I used Quantum ESPRESSO 7.5 with LDA to calculate the minimum direct gaps for 19 crystals of three elements. The table gives the values I obtained. Before these calculations, I had relaxed the crystal structures with PBE. The column with the mean atomic mass only depends on the formula, so it is not a calculated result.

| crystal | mean atomic mass (u) | minimum direct gap (eV) |
|---|---|---|
| AlNO4 (P3_221) | 17.5 | 5.38 |
| SrMgCl4 (R-3m) | 42.3 | 4.00 |
| YScO3 (P6_3/mmc) | 36.4 | 3.10 |
| Sr2SBr2 (Ibam) | 73.4 | 2.77 |
| Cs3ScI6 (Fm-3m) | 120.5 | 2.35 |
| PbZrO3 (I4/m) | 69.3 | 2.33 |
| ScIn3O6 (R3) | 48.5 | 2.00 |
| Sc5InN6 (R32) | 35.3 | 1.87 |
| Na2HgO2 (I4/mmm) | 55.7 | 1.75 |
| WP2O8 (Pnnm) | 34.0 | 1.70 |
| AlGa2P3 (I-4m2) | 43.2 | 1.60 |
| HgSO4 (F-43m) | 49.4 | 1.55 |
| HfSnS4 (I-4) | 70.9 | 1.48 |
| NaCuO (P4/mmm) | 34.2 | 1.32 |
| MgZn2O3 (Cmc2_1) | 33.8 | 1.30 |
| MgZn3O4 (Pm) | 35.6 | 1.20 |
| MgCdSe2 (P3m1) | 73.7 | 1.02 |
| Sc2InN3 (P-3m1) | 41.1 | 0.98 |
| AlIn2N3 (P-3m1) | 49.8 | 0.97 |

The mean atomic mass and the minimum direct gap do not seem to be related in any clear way here. I found the largest minimum direct gap for AlNO4, at 5.38 eV, while the smallest belongs to AlIn2N3, at 0.97 eV.